The table below holds the ionisation energy and band gap for 11 films that contain oxygen. All values are computed with PBEsol in the unnamed plane-wave code.

```
crystal            crystal structure                     film  ionisation energy (eV)  band gap (eV)
SiO2(100)                   P4_32_12                   12.6 Å                     6.9          2.497
SrNiO3(10-10)                 P6_3mc                   18.5 Å                     4.1          1.056
Mg2Zn2Se3O(11-20)                  –    8 Å, O at the surface                     5.4          1.702
NaTaO3(11-20)                    R3c                    5.5 Å                     5.8          3.865
Y10Se2O13(100)                     –  11 Å, Se at the surface                     4.7          1.255
ZrTiO4(100)                        –   10 Å, O at the surface                     6.4          2.397
NbBiO4(110)                   Cmc2_1                    3.8 Å                     6.9          3.015
ZrO2(100)                          –   10 Å, O at the surface                     7.3          3.546
TiO2(010)                       Pnma                    3.7 Å                     7.9          3.681
MgZn4O5(100)                     I-4                   14.4 Å                     6.0          1.109
Ba2FeBiO6(110)                 Fm-3m                   11.7 Å                     4.6          0.183
```

In this table NaTaO3(11-20) reaches the largest band gap, 3.865 eV, while Ba2FeBiO6(110) has the smallest band gap, 0.183 eV. As a rule, the ionisation energy is higher where the band gap is larger, though not in every case.

Against this tendency, the ionisation energy of NaTaO3(11-20) (5.8 eV) is lower than that of SiO2(100) (6.9 eV), although NaTaO3(11-20) has a larger band gap (3.865 eV against 2.497 eV). Mg2Zn2Se3O(11-20) and MgZn4O5(100) also go against the tendency. Mg2Zn2Se3O(11-20) has the larger band gap (1.702 eV against 1.109 eV), yet its ionisation energy of 5.4 eV is lower than that of MgZn4O5(100), which is 6.0 eV.